This table reports calculated net spin moment per atom and degree of spin polarisation near the Fermi level for 8 crystals of space group P2_1 that contain antimony. The calculations used PBE in VASP 6.6.1.

```
crystal   net moment per atom (μB)  degree of spin polarisation (%)
MnCrAlSb                      0.77                              3.6
CrAlCuSb                      0.43                             12.3
Fe2BSb                        0.91                             39.9
Mn2AlSb                       1.05                             42.6
CrAlCoSb                      0.75                             46.5
InCo2Sb                       0.36                             48.3
GaFe2Sb                       0.63                             52.2
MnAlFeSb                      0.82                             55.4
```

The table reveals no consistent connection between degree of spin polarisation near the Fermi level and net spin moment per atom. The 3 crystals that contain chromium have a mean degree of spin polarisation near the Fermi level of 20.8 %, the others one of 47.7 %. Among the entries, the highest degree of spin polarisation near the Fermi level belongs to MnAlFeSb, at 55.4 %, and the lowest to MnCrAlSb, at 3.6 %.